Here we compare 13 crystals of space group I-42m. For each one the table gives the Poisson's ratio, Debye temperature and density. The values come from PBEsol calculations in VASP.

| crystal | Poisson's ratio | elastic Debye temperature (K) | density (g/cm³) |
|---|---|---|---|
| Si7Sn | 0.236 | 501 | 3.038 |
| BeAl2SiN4 | 0.233 | 1016 | 3.236 |
| Zn2AlCuS4 | 0.317 | 378 | 3.887 |
| AlGa2InP4 | 0.264 | 403 | 3.930 |
| K3TaO8 | 0.302 | 271 | 3.936 |
| Zn2GaCuS4 | 0.310 | 362 | 4.340 |
| Zn2InCuS4 | 0.326 | 319 | 4.540 |
| AlCd2AgSe4 | 0.366 | 199 | 5.365 |
| Cu3SbTe4 | 0.356 | 190 | 6.275 |
| Cu2HgSiSe4 | 0.340 | 236 | 6.299 |
| Cu2HgGeTe4 | 0.326 | 195 | 6.746 |
| Zr3HfO8 | 0.328 | 484 | 7.284 |
| Hf4Si3GeS4 | 0.222 | 447 | 8.471 |

The Poisson's ratio and the Debye temperature tend to move in opposite directions. A higher Poisson's ratio usually goes with a lower Debye temperature. An exception is Zr3HfO8 against K3TaO8: Zr3HfO8 has the higher Poisson's ratio of the two (0.328 against 0.302), yet its Debye temperature of 484 K is higher than that of K3TaO8 (271 K). BeAl2SiN4 has the highest Debye temperature in the table, at 1016 K. Cu3SbTe4 has the lowest, at 190 K.